### Calculated minimum direct gap and electron affinity of films with (100) faces

This table lists the minimum direct gap and electron affinity of 10 films with (100) faces, which I calculated with LDA in VASP 6.6.1. The geometries were relaxed with r2SCAN in a separate step before I ran these calculations.

```json
[
  {"crystal": "Si3Sn(100)", "crystal structure": "P2/m", "film": "11.4 Å, H-capped", "minimum direct gap (eV)": 0.564, "electron affinity (eV)": 4.12},
  {"crystal": "MgBi2O6(100)", "crystal structure": "P4_2/mnm", "film": "9.7 Å", "minimum direct gap (eV)": 0.567, "electron affinity (eV)": 7.47},
  {"crystal": "Ga3As2P(100)", "crystal structure": "I-4m2", "film": "6.0 Å", "minimum direct gap (eV)": 0.737, "electron affinity (eV)": 5.10},
  {"crystal": "Ag2S3(100)", "crystal structure": "Fdd2", "film": "9.0 Å", "minimum direct gap (eV)": 0.762, "electron affinity (eV)": 4.95},
  {"crystal": "Cd5Te4Se(100)", "crystal structure": "I-4m2", "film": "9.1 Å", "minimum direct gap (eV)": 1.181, "electron affinity (eV)": 4.34},
  {"crystal": "HfSnO4(100)", "crystal structure": "Cmmm", "film": "13.5 Å", "minimum direct gap (eV)": 1.506, "electron affinity (eV)": 6.35},
  {"crystal": "AlInAs2(100)", "crystal structure": "Pmn2_1", "film": "4.2 Å", "minimum direct gap (eV)": 1.631, "electron affinity (eV)": 4.01},
  {"crystal": "ZnSn2O3(100)", "crystal structure": "C2/m", "film": "13.3 Å", "minimum direct gap (eV)": 1.773, "electron affinity (eV)": 3.29},
  {"crystal": "MgZn2Te3(100)", "crystal structure": "Imm2", "film": "8.7 Å", "minimum direct gap (eV)": 1.935, "electron affinity (eV)": 3.66},
  {"crystal": "ScTaO4(100)", "crystal structure": "I-4m2", "film": "3.9 Å", "minimum direct gap (eV)": 4.519, "electron affinity (eV)": 3.58}
]
```

The minimum direct gap is largest for ScTaO4(100), at 4.519 eV, and smallest for Si3Sn(100), at 0.564 eV. The electron affinity and the minimum direct gap tend to run against each other: where the electron affinity is larger, the minimum direct gap is mostly smaller. Compare HfSnO4(100) with Si3Sn(100). With 6.35 eV against 4.12 eV, HfSnO4(100) has a larger electron affinity, yet its minimum direct gap of 1.506 eV is larger than the 0.564 eV of Si3Sn(100).